In this section we compare 15 films with (11-20) faces that contain molybdenum. With PBE in Quantum ESPRESSO, we calculate their density of states near the Fermi level and mean nearest-neighbour distance, which the table lists.

| crystal | crystal structure | film | DOS within 0.2 eV of the Fermi level (states/eV per atom) | mean nearest-neighbour distance (Å) |
|---|---|---|---|---|
| TiNb2MoN4(11-20) | P-6m2 | 5.8 Å | 0.7 | 2.0566 |
| Zr3MoN4(11-20) | P-6m2 | 7.8 Å | 0.6 | 2.1356 |
| RuMoN2(11-20) | P6_3/mmc | 7.2 Å | 0.6 | 2.0453 |
| MoSiC2(11-20) | R3m | 9.3 Å | 0.5 | 1.9031 |
| W6Mo(11-20) | R-3 | 11.9 Å | 0.7 | 2.6482 |
| HfMoN2(11-20) | P-6m2 | 3.6 Å | 0.6 | 2.0440 |
| TiMoC(11-20) | P3m1 | 7.5 Å | 0.8 | 2.0571 |
| MoP(11-20) | WC type | 4.9 Å | 0.4 | 2.4094 |
| TiMo2N3(11-20) | – | 9 Å, Ti at the surface | 0.5 | 2.1011 |
| ZrMoN2(11-20) | P-6m2 | 7.5 Å | 0.7 | 2.1098 |
| NbMoCN(11-20) | P6_3mc | 7.3 Å | 0.7 | 2.1072 |
| WMo2N3(11-20) | – | 9 Å, W at the surface | 0.6 | 2.1215 |
| NbMo2N3(11-20) | – | 9 Å, Nb at the surface | 0.6 | 2.1319 |
| WMoN2(11-20) | P6_3/mmc | 7.2 Å | 0.6 | 2.1078 |
| RuMo(11-20) | WC type | 9.7 Å | 1.1 | 2.6071 |

In this table, the mean nearest-neighbour distance and the density of states near the Fermi level show no clear relation.